The table lists band gap and effective hole mass for 8 crystals that contain zinc. I calculated all values with r2SCAN+D3(BJ) in VASP 6.6.1. Before computing the values, I relaxed the structures with PBEsol. Calculations of this kind do not show whether all of these crystals can be made. Some exist only on paper.

| crystal | structure | band gap (eV) | hole mass (mₑ) |
|---|---|---|---|
| Zn2AsI | R3m | 0.8 | 0.19 |
| ZnCd5Se4S2 | P3m1 | 1.2 | 0.37 |
| MgZnSe2 | R3m | 2.3 | 0.38 |
| MgZn2SeS2 | I-4m2 | 2.6 | 0.48 |
| MgZnCd2S4 | P3m1 | 2.2 | 0.51 |
| NaZnHBr2 | Pmmm | 2.1 | 0.83 |
| Mg6ZnS7 | R-3m | 2.5 | 0.87 |
| ZnN2O6 | Pa-3 | 3.8 | 3.40 |

A larger band gap tends to go with a larger effective hole mass, though not in every case. MgZnSe2 and NaZnHBr2 go against this. MgZnSe2 has the larger band gap (2.3 eV against 2.1 eV), yet its effective hole mass is smaller: 0.38 mₑ against 0.83 mₑ. The effective hole mass is largest for ZnN2O6, with 3.40 mₑ, and smallest for Zn2AsI, with 0.19 mₑ.